Crystals of space group P2_1/m: density, effective electron mass and band gap

Below are PBE results for 13 crystals of space group P2_1/m. The calculations were run in VASP and give the density, effective electron mass and band gap of each crystal. With PBE, calculated volumes are usually a little too large. This makes the densities slightly too low.

```
crystal    density (g/cm³)  electron mass (mₑ)  band gap (eV)
CsPH2O4                3.1                 0.5           5.11
Na2ScPCO7              2.5                 4.0           4.47
Li4H3IO3               2.3                 0.5           4.36
BaCSNCl                3.2                 1.3           4.14
BaTeCNCl               3.8                 1.6           2.68
Mg2Ga2O5               4.0                 0.3           2.54
LaLuS3                 5.5                 0.6           1.89
ScGaInN3               6.5                 0.2           1.44
LaAsSe3                5.7                 0.4           0.63
CdSnO2                 6.1                 0.2           0.60
Cu2BiSbS4              5.6                 0.5           0.54
Ag2CO3                 5.6                 0.7           0.50
HfTiSe4                6.8                 0.4           0.33
```

There is an inverse tendency between band gap and density. Crystals with a larger band gap mostly show a lower density. ScGaInN3 and Ag2CO3 run against this trend. ScGaInN3 has the larger band gap (1.44 eV against 0.50 eV). Yet its density is higher, at 6.5 g/cm³ against 5.6 g/cm³. Of all crystals listed, CsPH2O4 has the largest band gap (5.11 eV). HfTiSe4 has the smallest band gap (0.33 eV).